For 8 crystals that contain tin we calculated the density and mean nearest-neighbour distance with rev-vdW-DF2, using VASP, and collected the results in the table below. Keep in mind that the mean atomic mass is fixed by the formula alone and is not a calculated result.

| crystal | structure | mean atomic mass (u) | density (g/cm³) | mean nearest-neighbour distance (Å) |
|---|---|---|---|---|
| HgSnSe2 | R3m | 119.31 | 6.46 | 2.7050 |
| Mg2CdSnSe4 | Pmm2 | 74.45 | 4.48 | 2.6810 |
| Zr3Sn | Pm-3n | 98.10 | 7.40 | 2.8847 |
| GeSn3Se4 | Cm | 93.08 | 5.70 | 2.7536 |
| PtSnTe2S2 | P2/m | 105.52 | 7.01 | 2.5577 |
| VW2SnS8 | Imm2 | 66.15 | 5.80 | 2.4232 |
| SnPbSe2 | P4mm | 120.96 | 7.18 | 2.9202 |
| WSnTe4 | P-6m2 | 135.49 | 8.00 | 2.9178 |

- SnPbSe2 has the largest mean nearest-neighbour distance in the table, at 2.9202 Å. The smallest mean nearest-neighbour distance belongs to VW2SnS8, at 2.4232 Å.
- Across the table, a higher mean atomic mass tends to go with a larger mean nearest-neighbour distance.
- Compare HgSnSe2 with Zr3Sn. Although HgSnSe2 has the higher mean atomic mass (119.31 u, against 98.10 u), its mean nearest-neighbour distance of 2.7050 Å is smaller than the 2.8847 Å of Zr3Sn.

Not every crystal here is known to be makeable. These calculations cannot show that, and some of the entries exist only on paper.